Calculated Drude plasma energy and volume per atom of crystals of two elements

You'll find 12 crystals of two elements listed below together with their Drude plasma energy and volume per atom, each calculated with r2SCAN using the unnamed plane-wave code.

| crystal | Drude plasma energy (eV) | volume per atom (Å³) |
|---|---|---|
| AlCu2 (P4/nmm) | 9.5 | 13.3 |
| TaNb (Cmmm) | 8.7 | 18.1 |
| TaNb3 (P4/mmm) | 8.5 | 18.0 |
| W3Mo2 (R-3m) | 7.7 | 15.8 |
| Ta5Mo (Cmmm) | 6.8 | 17.6 |
| W2C (Pnnm) | 6.4 | 12.4 |
| AgRh3 (P4/mmm) | 6.4 | 14.6 |
| SrSi2 (P6/mmm) | 6.0 | 22.7 |
| TaAl (P4/mmm) | 5.7 | 16.6 |
| AgMo (Pmma) | 5.4 | 16.2 |
| NiSe (NiAs type) | 5.0 | 15.2 |
| TiPt3 (Cu3Au type) | 2.5 | 15.1 |

Of all the crystals here, AlCu2 has the highest Drude plasma energy (9.5 eV) and TiPt3 the lowest (2.5 eV). Comparing Drude plasma energy with volume per atom across these crystals, I find no recognisable pattern.